The table below lists the mean nearest-neighbour distance, band gap and formation energy of 11 crystals of space group I-42m, all calculated with PBE in the unnamed plane-wave code.

| crystal | mean nearest-neighbour distance (Å) | band gap (eV) | formation energy (eV/atom) |
|---|---|---|---|
| HfSn3S8 | 2.51 | 0.000 | −0.4794 |
| SrRu2PbO6 | 2.12 | 0.000 | −1.3540 |
| CdCu2GeSe4 | 2.47 | 0.000 | −0.3424 |
| CdAg2GeSe4 | 2.52 | 0.000 | −0.3059 |
| CdAu2GeSe4 | 2.53 | 0.000 | −0.1964 |
| HfTi3S8 | 2.38 | 0.334 | −1.0750 |
| SrSn2PbO6 | 2.19 | 1.391 | −1.7696 |
| BaCaSn2O6 | 2.19 | 1.444 | −2.1474 |
| HfSn3O8 | 2.04 | 1.623 | −1.9541 |
| Hf3SnO8 | 2.05 | 3.596 | −2.9316 |
| MgBe3O4 | 1.71 | 5.697 | −2.6067 |

The mean nearest-neighbour distance is largest for CdAu2GeSe4 and smallest for MgBe3O4, with values of 2.53 Å and 1.71 Å respectively. Taken as a whole, the entries with a higher formation energy also show a larger mean nearest-neighbour distance in most cases. The trend does not hold for SrRu2PbO6 and BaCaSn2O6. Although the formation energy of SrRu2PbO6 is higher (−1.3540 eV/atom compared with −2.1474 eV/atom), its mean nearest-neighbour distance of 2.12 Å is smaller than the 2.19 Å of BaCaSn2O6. The mean nearest-neighbour distance rises monotonically along CdCu2GeSe4 2.47 Å, CdAg2GeSe4 2.52 Å, CdAu2GeSe4 2.53 Å, in which only one element changes down the group.